**Volume per atom and transverse speed of sound of crystals of space group Pm-3m**

Here we collect 10 crystals of space group Pm-3m together with their volume per atom and transverse speed of sound. Every value was calculated with PET-OMat-S+D3(BJ), using UPET.

```
crystal   volume per atom (Å³)  transverse speed of sound (km/s)
Mg3ZnO4                   9.50                              5.06
Sr3NCl3                  26.36                              2.97
Sr4Se3S                  29.32                              2.63
K8SeS3                   33.93                              2.08
LaLu3N4                  14.48                              3.38
La3LuN4                  17.09                              3.18
K8Se3S                   35.80                              1.76
Sr3AsCl3                 31.64                              2.60
Sr3SbCl3                 34.76                              2.37
Ca3BiCl3                 30.40                              2.34
```

Of all the crystals in the table, K8Se3S has the largest volume per atom, 35.80 Å³, and Mg3ZnO4 the smallest, 9.50 Å³. As a rule of thumb, a higher transverse speed of sound goes with a smaller volume per atom in this table, with some exceptions. Sr3AsCl3 and Ca3BiCl3 go against the tendency. Although the transverse speed of sound of Sr3AsCl3 is higher (2.60 km/s versus 2.34 km/s), its volume per atom is larger than that of Ca3BiCl3 (31.64 Å³ versus 30.40 Å³). If we take the 3 crystals that contain nitrogen, their volume per atom averages 19.31 Å³. For the rest of the table the average is 29.34 Å³.